**Computed change in volume per atom and distance to the site's neighbours for a set of point defects in crystals that contain arsenic**

We compute the change in volume per atom and distance to the site's neighbours of 8 point defects in crystals that contain arsenic with PET-MAD-S 1.6+D3(BJ), using UPET, and collect the results in the table below.

<table>
<tr><th>crystal</th><th>crystal structure</th><th>defect</th><th>change in volume (%)</th><th>mean distance to neighbours (Å)</th></tr>
<tr><td>Ga3InAs4</td><td>P3m1</td><td>Sb-doped, cell of 48 atoms</td><td>0.973</td><td>2.6079</td></tr>
<tr><td>AlInAs2</td><td>R3m</td><td>Ga-doped, cell of 32 atoms</td><td>-0.021</td><td>2.4979</td></tr>
<tr><td>GaAlAs2</td><td>P3m1</td><td>Mg-doped, cell of 32 atoms</td><td>0.922</td><td>2.5199</td></tr>
<tr><td>Rb2Ca2SbAs</td><td>P4mm</td><td>12.5% Ba, +1.5% biaxial strain in the (001) plane</td><td>-0.288</td><td>4.0364</td></tr>
<tr><td>CsCd4As3</td><td>P4/mmm</td><td>Rb-doped, cell of 32 atoms</td><td>-0.899</td><td>4.1124</td></tr>
<tr><td>Ga2AsP</td><td>P-4m2</td><td>Ge-doped, cell of 32 atoms</td><td>0.155</td><td>2.3722</td></tr>
<tr><td>In5SbAs4</td><td>Cm</td><td>6.67% Pb</td><td>1.149</td><td>2.7255</td></tr>
<tr><td>ZnGeAs2</td><td>I-42d</td><td>25% Cu</td><td>-1.469</td><td>2.3489</td></tr>
</table>

In this set, the change in volume per atom does not follow the distance to the site's neighbours in any evident way.